For 6 crystals of space group Pmmn, effective hole mass and mean nearest-neighbour distance were calculated with PBEsol, using GPAW. The table gives the results.

<table>
<tr><th>crystal</th><th>hole mass (mₑ)</th><th>mean nearest-neighbour distance (Å)</th></tr>
<tr><td>Cs3AgGe4</td><td>0.391</td><td>2.94</td></tr>
<tr><td>Cs3CuGe4</td><td>0.430</td><td>2.89</td></tr>
<tr><td>Li6BiSb</td><td>0.255</td><td>2.83</td></tr>
<tr><td>Ta2O5</td><td>2.171</td><td>1.92</td></tr>
<tr><td>SiGe2SnO8</td><td>1.333</td><td>1.86</td></tr>
<tr><td>TiSiGe2O8</td><td>1.478</td><td>1.84</td></tr>
</table>

Crystals with a larger mean nearest-neighbour distance mostly have a smaller effective hole mass. Against the trend, Cs3AgGe4 has a larger mean nearest-neighbour distance than Li6BiSb, 2.94 Å against 2.83 Å, and an effective hole mass that is larger, 0.391 mₑ against 0.255 mₑ.